Point defects in crystals that contain lead: maximum shift of a host atom, outward shift of the neighbours and defect formation energy

Calculated maximum shift of a host atom, outward shift of the neighbours and defect formation energy (method SevenNet-0+D3(BJ), code SevenNet) are tabulated for 7 point defects in crystals that contain lead.

```json
[
  {"crystal": "BaHf2PbO6", "crystal structure": "Pmm2", "defect": "Hf vacancy, cell of 29 atoms", "max. shift of a host atom (Å)": 1.0, "mean outward shift of neighbours (Å)": 0.1, "defect formation energy (eV)": 14.55},
  {"crystal": "PbTiO3", "crystal structure": "P4mm", "defect": "O vacancy (next to 1 Ti), cell of 29 atoms", "max. shift of a host atom (Å)": 0.5, "mean outward shift of neighbours (Å)": 0.5, "defect formation energy (eV)": 4.81},
  {"crystal": "ZrTiPb2O6", "crystal structure": "Amm2", "defect": "Pb vacancy, cell of 29 atoms", "max. shift of a host atom (Å)": 0.9, "mean outward shift of neighbours (Å)": 0.2, "defect formation energy (eV)": 4.14},
  {"crystal": "MgPbO2", "crystal structure": "P4mm", "defect": "Pb vacancy, cell of 31 atoms", "max. shift of a host atom (Å)": 1.1, "mean outward shift of neighbours (Å)": 0.6, "defect formation energy (eV)": 2.98},
  {"crystal": "BaSn2PbO6", "crystal structure": "Amm2", "defect": "Pb-on-Sn antisite, cell of 30 atoms", "max. shift of a host atom (Å)": 0.2, "mean outward shift of neighbours (Å)": 0.1, "defect formation energy (eV)": 2.83},
  {"crystal": "PbI2", "crystal structure": "P6_3mc", "defect": "Pb vacancy (site 1 of 2), cell of 35 atoms", "max. shift of a host atom (Å)": 0.1, "mean outward shift of neighbours (Å)": -0.1, "defect formation energy (eV)": 2.45},
  {"crystal": "Si2PbC3", "crystal structure": "P6_3mc", "defect": "C vacancy (next to 4 Si), cell of 35 atoms", "max. shift of a host atom (Å)": 0.2, "mean outward shift of neighbours (Å)": 0.1, "defect formation energy (eV)": 2.08}
]
```

The largest outward shift of the neighbours belongs to the Pb vacancy in MgPbO2 and the smallest outward shift of the neighbours to the Pb vacancy in PbI2. A larger maximum shift of a host atom mostly goes with a larger outward shift of the neighbours. The Hf vacancy in BaHf2PbO6 and the O vacancy in PbTiO3 do not follow this: the Hf vacancy in BaHf2PbO6 has the larger maximum shift of a host atom (1.0 Å against 0.5 Å), but its outward shift of the neighbours is smaller (0.1 Å against 0.5 Å). Defect energies are for neutral defects, with atoms exchanged against the pure elements.